# Antimony-doped crystals that contain arsenic compared by change in volume per atom, substitution energy, gap between filled and empty levels and distance to the site's neighbours

This table holds 10 antimony-doped crystals that contain arsenic. Each row gives the change in volume per atom, substitution energy, gap between filled and empty levels and distance to the site's neighbours, calculated with r2SCAN in the unnamed code.

| crystal | crystal structure | defect | change in volume (%) | substitution energy (eV) | gap between filled and empty levels (eV) | mean distance to neighbours (Å) |
|---|---|---|---|---|---|---|
| Cu3AsS4 | Pmn2_1 | Sb-doped, cell of 32 atoms | 2.602 | 1.760 | 0.000 | 2.5170 |
| Mg2Si2AsP3 | C2 | Sb-doped, cell of 32 atoms | 2.280 | 1.147 | 1.450 | 2.6340 |
| CdGeAs2 | I-42d | Sb-doped, cell of 40 atoms | 2.044 | 1.136 | 0.000 | 2.6626 |
| OsAs2 | Pnnm | Sb-doped, cell of 24 atoms | 1.660 | 0.679 | 0.750 | 2.5857 |
| GaIn3As4 | R3m | Sb-doped, cell of 32 atoms | 1.566 | 0.664 | 0.000 | 2.7061 |
| In2AsP | Pmn2_1 | Sb-doped, cell of 32 atoms | 1.346 | 0.534 | 0.457 | 2.7740 |
| Al5In2As4P3 | R3m | Sb-doped, cell of 42 atoms | 1.235 | 0.803 | 1.572 | 2.6570 |
| GaAs | wurtzite | Sb-doped, cell of 48 atoms | 1.034 | 0.677 | 0.880 | 2.5927 |
| HfMoAs4 | Cm | Sb-doped, cell of 36 atoms | 0.944 | 0.542 | 0.157 | 2.9080 |
| In6As5P | P3m1 | Sb-doped, cell of 48 atoms | 0.932 | 0.531 | 0.113 | 2.7630 |

The change in volume per atom and the substitution energy tend to rise together. A larger change in volume per atom usually goes with a higher substitution energy. An exception is Sb-doped GaIn3As4 against Sb-doped Al5In2As4P3: Sb-doped GaIn3As4 has the larger change in volume per atom of the two (1.566 % against 1.235 %), yet its substitution energy of 0.664 eV is lower than that of Sb-doped Al5In2As4P3 (0.803 eV). We see the same break with Sb-doped In2AsP and Sb-doped GaAs. For Sb-doped In2AsP, the change in volume per atom is 1.346 % and the substitution energy is 0.534 eV. For Sb-doped GaAs, the change in volume per atom is 1.034 % and the substitution energy is 0.677 eV. So Sb-doped In2AsP has the larger change in volume per atom, yet its substitution energy is lower. Group the crystals. Those that contain indium (4 of them) average 0.633 eV in substitution energy. The remaining ones average 0.990 eV. Sb-doped In6As5P shows the lowest substitution energy, 0.531 eV. Sb-doped Cu3AsS4 shows the highest, 1.760 eV. The defects have no charge, and their energies assume exchange of atoms with the pure elements.